Crystals of three elements: density and volume per atom

The workflow computed density and volume per atom for 10 crystals of three elements. It used PET-OMAD-S as the method and UPET 0.3.1 as the program. The results are collected in the following table. The mean atomic mass is fixed by the composition. The calculations play no part in it.

```
crystal            mean atomic mass (u)  density (g/cm³)  volume per atom (Å³)
B4AsN3 (P3m1)                      20.0            4.433                   7.5
MgZn5O6 (P-3m1)                    37.3            6.410                   9.7
Sc3AlN4 (Cmmm)                     27.2            4.314                  10.5
Sc2SN (P4/mmm)                     34.0            4.017                  14.1
LiPd2Bi (Heusler)                 107.2           10.613                  16.8
CsBrO3 (R3m)                       52.2            4.407                  19.7
Sc2ZnCd (Heusler)                  66.9            5.650                  19.7
GePb4C3 (Amm2)                    117.2            9.095                  21.4
KNa2Cl3 (Immm)                     31.9            2.121                  25.0
Pb6Se5S (Cm)                      139.2            6.737                  34.3
```

Crystals with a larger volume per atom mostly have a higher mean atomic mass as well. KNa2Cl3 and LiPd2Bi are an example of an exception. Although the volume per atom of KNa2Cl3 is larger, at 25.0 Å³ against 16.8 Å³, its mean atomic mass is lower, at 31.9 u against 107.2 u. Averaged over the 3 crystals that contain nitrogen, the volume per atom is 10.7 Å³. Averaged over the others, it is 20.9 Å³. The volume per atom is largest for Pb6Se5S (34.3 Å³) and smallest for B4AsN3 (7.5 Å³).